Calculated electronic permittivity and volume per atom of crystals that contain germanium

Listed are 13 crystals that contain germanium and their electronic permittivity and volume per atom. The calculations used PBEsol and were carried out in Quantum ESPRESSO.

```
crystal	structure	electronic relative permittivity	volume per atom (Å³)
GeC5	P3m1	7.348	7.61
SiGe3O8	R-3	5.160	8.36
Si2GeN4	Imma	5.814	8.85
SiGeO4	I-4m2	3.629	9.58
Ge3SnO8	P2	4.742	9.90
Ge2SiN4	I-42d	5.376	10.72
HfSi3Ge2N8	C2	5.830	10.90
Si3Ge2SnN8	C2	5.426	11.01
GeC	wurtzite	7.990	11.87
GeC	P3m1	8.021	11.89
ZrGeO4	I-4m2	4.429	12.45
ZrGe2SnO6	R3m	4.951	13.95
GeO2	P6_3/mmc	2.395	20.83
```

The electronic permittivity ranges from 2.395 for GeO2 to 8.021 for GeC (P3m1). Between the volume per atom and the electronic permittivity, this table shows no clear connection. Taken as a group, the 3 crystals that contain carbon have a mean electronic permittivity of 7.786. The remaining crystals have a mean of 4.775.

These are calculated crystals, and the calculations do not show that all of them can be made. Some have never existed outside of paper.